# A table of crystals that contain phosphorus with their formation energy, volume per atom and density of states near the Fermi level

The table below listed the formation energy, volume per atom and density of states near the Fermi level of 17 crystals that contain phosphorus, all calculated with PBEsol in the unnamed plane-wave code.

```
crystal    structure  formation energy (eV/atom)  volume per atom (Å³)  DOS within 0.2 eV of the Fermi level (states/eV per atom)
CdGe2SnP4        I-4                       0.070                 22.52                                                       0.33
Au2PbSbP        Amm2                       0.058                 25.19                                                       0.36
GaIn3P4         Cmmm                      -0.023                 19.39                                                       0.53
GaInP2          R-3m                      -0.036                 18.35                                                       0.53
CdCuGe2P4        I-4                      -0.055                 20.17                                                       0.45
Ga4As2PN         R3m                      -0.181                 19.09                                                       0.07
AlInP2          R-3m                      -0.185                 18.12                                                       0.47
Al2AsP          R-3m                      -0.303                 16.97                                                       0.31
Li3Au3AsP       P3m1                      -0.316                 16.35                                                       0.12
Ga2PCl          R-3m                      -0.322                 19.41                                                       0.34
Al4AsPS3       P-6m2                      -0.485                 19.10                                                       0.17
Mo2AsP         P-6m2                      -0.529                 14.93                                                       0.43
TaReMoP3         P-6                      -0.696                 14.41                                                       0.35
Ta2NbP3         Amm2                      -1.052                 15.51                                                       0.17
YRu2P2        I4/mmm                      -1.117                 15.25                                                       0.37
Hf2AsP      P6_3/mmc                      -1.275                 18.26                                                       0.23
LaCuPO        P4/nmm                      -1.829                 16.45                                                       0.39
```

Of all entries, Au2PbSbP had the largest volume per atom (25.19 Å³) and TaReMoP3 the smallest volume per atom (14.41 Å³). As a rule, though not without exceptions, the crystals with the larger volume per atom were also those with the higher formation energy.

This did not hold for Ga2PCl and GaInP2. Although the volume per atom was larger for Ga2PCl (19.41 Å³) than for GaInP2 (18.35 Å³), the formation energy of Ga2PCl (-0.322 eV/atom) was lower than that of GaInP2 (-0.036 eV/atom). With a volume per atom of 18.35 Å³, GaInP2 was close to Hf2AsP at 18.26 Å³. Their formation energies, however, were clearly apart, at -0.036 eV/atom and -1.275 eV/atom.